Table of elastic constant C13, mean nearest-neighbour distance and elastic constant C12 for crystals of three elements

For 11 crystals of three elements, MEAM calculations in LAMMPS 22 Jul 2025 yield the elastic constant C13, mean nearest-neighbour distance and elastic constant C12 shown in the table.

\begin{tabular}{lrrrr}
\hline
crystal & structure & C13 (GPa) & mean nearest-neighbour distance (Å) & C12 (GPa) \\
\hline
Fe8Co7Ni & P4/mmm & 193.4 & 2.471 & 193 \\
MnFeCo2 & P4/mmm & 174.9 & 2.447 & 192 \\
Fe2CoNi & P4/mmm & 183.5 & 2.462 & 192 \\
Fe2CoNi & I-4m2 & 167.8 & 2.524 & 181 \\
MnFe2Co & P4mm & 152.3 & 2.448 & 168 \\
Fe3Co2Ni & P-3m1 & 108.0 & 2.466 & 147 \\
MnFe2Ni9 & P-3m1 & 113.1 & 2.495 & 126 \\
Mn3Co3Ni4 & P4mm & 144.4 & 2.506 & 97 \\
MnFe2Ni2 & P4/mmm & 125.7 & 2.513 & 85 \\
CrFeNi2 & P4mm & 149.7 & 2.499 & 85 \\
Fe3CoNi2 & P4/mmm & 150.0 & 2.474 & 82 \\
\hline
\end{tabular}

In general, where the elastic constant C12 is higher, the elastic constant C13 is higher too. One exception is Fe3Co2Ni compared with Fe3CoNi2. Its elastic constant C12 is higher (147 GPa against 82 GPa), while its elastic constant C13 is lower (108.0 GPa against 150.0 GPa). For the 8 crystals that contain cobalt, the elastic constant C12 averages 156 GPa. The rest average 99 GPa. Fe8Co7Ni tops the table in elastic constant C12 with 193 GPa. Fe3CoNi2 sits at the bottom with 82 GPa.